Crystals that contain tungsten: calculated volume per atom, Fermi velocity and density of states near the Fermi level

The following table reports the volume per atom, Fermi velocity and density of states near the Fermi level of 11 crystals that contain tungsten. All values were computed at the optB88-vdW level with SIESTA 5.4.2.

```
crystal   structure  volume per atom (Å³)  mean Fermi velocity (×10⁵ m/s)  DOS within 0.2 eV of the Fermi level (states/eV per atom)
WP          WC type                14.923                           6.501                                                        0.4
TaWMo2         P2/m                16.438                           7.371                                                        0.4
TaWN2         P-6m2                10.709                           5.229                                                        0.4
WC              R3m                10.666                           4.330                                                        0.4
WMoN2         P-3m1                10.252                           7.002                                                        0.5
PtIrW2         Pmm2                15.386                           5.222                                                        0.5
WN          WC type                10.455                           6.910                                                        0.5
TaIr2W       P4/mmm                15.644                           6.089                                                        0.7
NiW3     Cu3Au type                14.829                           5.420                                                        0.8
VW        CsCl type                14.671                           5.818                                                        0.8
NbAlW2      Heusler                16.378                           4.404                                                        0.9
```

A comparison of the volume per atom with the density of states near the Fermi level reveals no clear trend for the crystals listed. Separating the 3 crystals that contain nitrogen from the others gives mean values of the volume per atom of 10.472 Å³ and 14.867 Å³, respectively.